## Defect formation energy and outward shift of the neighbours of point defects in crystals that contain platinum

This table records the calculated defect formation energy and outward shift of the neighbours for 8 point defects in crystals that contain platinum. All calculations were done with PBE+D3(BJ) in VASP.

| crystal | crystal structure | defect | defect formation energy (eV) | mean outward shift of neighbours (Å) |
|---|---|---|---|---|
| Ti2Pt3Se10 | P-3m1 | Ti vacancy, cell of 44 atoms | 5.2 | 0.0 |
| HfPtSnSe6 | P3m1 | Sn vacancy, cell of 35 atoms | 3.7 | -0.1 |
| Pt4Te3Se5 | P3m1 | Te-on-Pt antisite (site 1 of 4), cell of 36 atoms | 1.6 | 0.2 |
| ZrPtTeSe3 | P3m1 | Se-on-Pt antisite, cell of 24 atoms | 1.5 | 0.1 |
| Pt3Se4S2 | C2/m | Se-on-S antisite, cell of 27 atoms | 0.1 | 0.0 |
| Pt3TeSe2S3 | Cm | S-on-Se antisite (site 1 of 2), cell of 27 atoms | -0.1 | 0.0 |
| Pt3TeSe5 | P3m1 | Se-on-Te antisite, cell of 36 atoms | -0.1 | 0.0 |
| Pt3SeS5 | P3m1 | S-on-Se antisite, cell of 36 atoms | -0.2 | 0.0 |

The values did not reveal any clear link between the outward shift of the neighbours and the defect formation energy.

All defects were treated as neutral. Their energies were taken relative to the pure elements, with which the atoms were exchanged.